Calculated shortest interatomic distance and width of the top valence band of crystals with the cubic perovskite structure

Using r2SCAN as implemented in the unnamed code, the shortest interatomic distance and width of the top valence band of 9 crystals with the cubic perovskite structure were calculated. The results are shown below. The mean atomic mass is not a result of the calculations but follows directly from the formula.

| crystal | shortest distance (Å) | mean atomic mass (u) | top valence band width (eV) |
|---|---|---|---|
| CsPbI3 | 3.17 | 144.2 | 1.4 |
| CsPbBr3 | 2.97 | 116.0 | 2.0 |
| CsPbCl3 | 2.84 | 89.3 | 2.5 |
| MnTlF3 | 2.12 | 63.3 | 4.9 |
| KTaO3 | 2.00 | 53.6 | 1.1 |
| BaTiO3 | 2.00 | 46.6 | 1.0 |
| LaAlO3 | 1.89 | 42.8 | 1.1 |
| SrTiO3 | 1.95 | 36.7 | 1.1 |
| KNbO3 | 2.00 | 36.0 | 1.1 |

Of all entries, BaTiO3 has the smallest width of the top valence band at 1.0 eV, and MnTlF3 the largest at 4.9 eV. In general, the shortest interatomic distance tends to be larger where the width of the top valence band is larger, though not in every case.

MnTlF3 goes against this trend. Its width of the top valence band is larger than that of CsPbI3, 4.9 eV against 1.4 eV. Yet its shortest interatomic distance is smaller, 2.12 Å against 3.17 Å. The 5 crystals that contain oxygen have a mean width of the top valence band of 1.1 eV, and the others one of 2.7 eV. For CsPbCl3 2.5 eV, CsPbBr3 2.0 eV, CsPbI3 1.4 eV, where a single element moves down its group, the width of the top valence band falls from each crystal to the next.